# Films that contain arsenic: surface energy and mean nearest-neighbour distance

Below are the surface energy and mean nearest-neighbour distance for 12 films that contain arsenic, calculated with MACE-MPA-0 as implemented in MACE.

```
crystal	crystal structure	film	surface energy (J/m²)	mean nearest-neighbour distance (Å)
GaIn2Sb2As(010)	Cm	4.5 Å	0.350	2.5919
WAs2(100)	C2/m	15.8 Å	1.266	2.5818
Ga3Sb2As(11-20)	P3m1	6.3 Å	0.434	2.5513
TiMnSbAs(11-20)	P3m1	5.6 Å	1.176	2.5206
Ga2SbAs(11-20)	P3m1	8.5 Å	0.384	2.5157
AlGaIn3As5(11-20)	R3m	4.2 Å	0.425	2.5141
AlGaInAs3(010)	Imm2	8.2 Å	0.521	2.5019
CeGaNi2As(100)	I4mm	8.1 Å	1.148	2.4680
VCrAs2(010)	Pmc2_1	18.5 Å	1.668	2.4128
Ga5AsP4(100)	Imm2	7.9 Å	0.685	2.3588
Ga2AsN(11-20)	R3m	3.6 Å	0.271	2.0220
Al2GaAsN2(100)	P2_1	10.3 Å	0.637	1.9983
```

Looking at the surface energy, the extremes are VCrAs2(010) at 1.668 J/m² and Ga2AsN(11-20) at 0.271 J/m². In this table the mean nearest-neighbour distance and the surface energy show no clear relation to each other.